## Calculated ionisation energy, band gap and electron affinity for films that contain thallium

Calculations with r2SCAN, run in VASP 6.6.1, gave the ionisation energy, band gap and electron affinity of 11 films that contain thallium, which are listed in the table. The crystal structures had been relaxed beforehand with PBEsol.

\begin{tabular}{lrrrrr}
\hline
crystal & crystal structure & film & ionisation energy (eV) & band gap (eV) & electron affinity (eV) \\
\hline
KMg3Tl2Bi3(100) & – & 7 Å, Tl at the surface & 4.559 & 0.467 & 4.1 \\
InTlS2(11-20) & R-3m & 7.7 Å & 5.725 & 1.323 & 4.4 \\
TlBiTeSe(11-20) & R3m & 4.4 Å & 4.923 & 1.464 & 3.5 \\
AlTlSeS(11-20) & R3m & 7.3 Å & 5.729 & 1.509 & 4.2 \\
InTlSe2(101) & I4/mcm & 10.4 Å & 4.993 & 1.556 & 3.4 \\
In3Tl2I5(001) & – & 12 Å, Tl at the surface & 5.075 & 1.792 & 3.3 \\
Tl3IBr2(11-20) & P-6m2 & 6.8 Å & 5.419 & 2.540 & 2.9 \\
CsTlICl(110) & P4mm & 17.1 Å & 5.045 & 3.113 & 1.9 \\
Tl2BrCl(11-20) & R-3m & 9.1 Å & 5.726 & 3.322 & 2.4 \\
CsK3Tl2Br6(11-20) & – & 7 Å, Tl at the surface & 5.923 & 3.826 & 2.1 \\
TiTl2F6(11-20) & P-3m1 & 11.8 Å & 7.976 & 3.936 & 4.0 \\
\hline
\end{tabular}

A larger electron affinity tended to go with a smaller band gap in this set. The tendency did not hold for TiTl2F6(11-20) and Tl3IBr2(11-20). Although the electron affinity of TiTl2F6(11-20) was larger (4.0 eV, compared with 2.9 eV), its band gap came out larger (3.936 eV, compared with 2.540 eV).